# Densities of states near the Fermi level of crystals that contain nickel

For 11 crystals that contain nickel, this entry gives densities of states near the Fermi level as obtained from r2SCAN calculations in VASP. The geometries used here come from an earlier relaxation with PBE. Being fixed by the formula, the mean atomic mass is listed for reference and was not calculated.

| crystal | DOS within 0.2 eV of the Fermi level (states/eV per atom) | mean atomic mass (u) |
|---|---|---|
| NiPt2IrGe2 (P-4m2) | 0.360 | 131.1 |
| LaNi3Pb2 (P6/mmm) | 1.038 | 121.6 |
| NiPt2IrSi4 (Pm) | 0.236 | 94.2 |
| NiCu2Sn (F-43m) | 0.372 | 76.1 |
| MnAlInNi (P4/mmm) | 0.451 | 63.9 |
| TiZnNiCu (P4mm) | 0.649 | 58.9 |
| Fe5Co4Ni (P4/mmm) | 0.621 | 57.4 |
| Al4Ni2RhRu (R-3m) | 0.508 | 53.7 |
| AlNiCu (I-4m2) | 0.532 | 49.7 |
| AlNi (CsCl type) | 0.412 | 42.8 |
| Al3Ni2 (P-3m1) | 0.243 | 39.7 |

In this set, the density of states near the Fermi level does not follow the mean atomic mass in any recognizable way.